The table lists the Young's modulus, volume per atom and Poisson's ratio of 15 crystals that contain carbon, calculated with MACE-MPA-0 in MACE 0.3.16.

```
crystal	Young's modulus (GPa)	volume per atom (Å³)	Poisson's ratio
Ge2PbC (R3m)	62	21.12	0.3148
Y2Re4SiGeC2 (Amm2)	150	15.96	0.3580
Zr2NbSiC4 (P3m1)	93	14.55	0.3985
Ga4C3 (R-3m)	163	12.44	0.3126
TaNbC2 (Pmm2)	241	11.73	0.3730
Ti2W3SiC6 (P-62m)	89	11.73	0.4314
Cd2Co3Ni3C2 (Pmmm)	176	11.39	0.3198
TaNb4C5 (C2/m)	472	11.38	0.2707
Ta2Al3C4 (P6_3/mmc)	320	11.26	0.2744
Si7SnC8 (F-43m)	335	11.17	0.2199
TiNbCN (Pmm2)	237	10.87	0.3561
SiCO4 (C222_1)	134	10.62	0.0838
TaVWC3 (Imm2)	407	10.28	0.2966
TaVC2 (P2/m)	457	10.21	0.2497
Si5CN8 (R-3m)	420	8.26	0.2624
```

Where the Poisson's ratio is higher, the volume per atom is mostly larger too. Compare Ti2W3SiC6 with Ge2PbC: the Poisson's ratio is 0.4314 against 0.3148, so higher for Ti2W3SiC6, while the volume per atom of Ti2W3SiC6 is smaller, 11.73 Å³ against 21.12 Å³. Ge2PbC and Cd2Co3Ni3C2 have nearly the same Poisson's ratio (0.3148 and 0.3198) but clearly different volume per atom: 21.12 Å³ against 11.39 Å³. Whether each of these crystals can actually be made is not settled by such calculations. Some are known only on paper.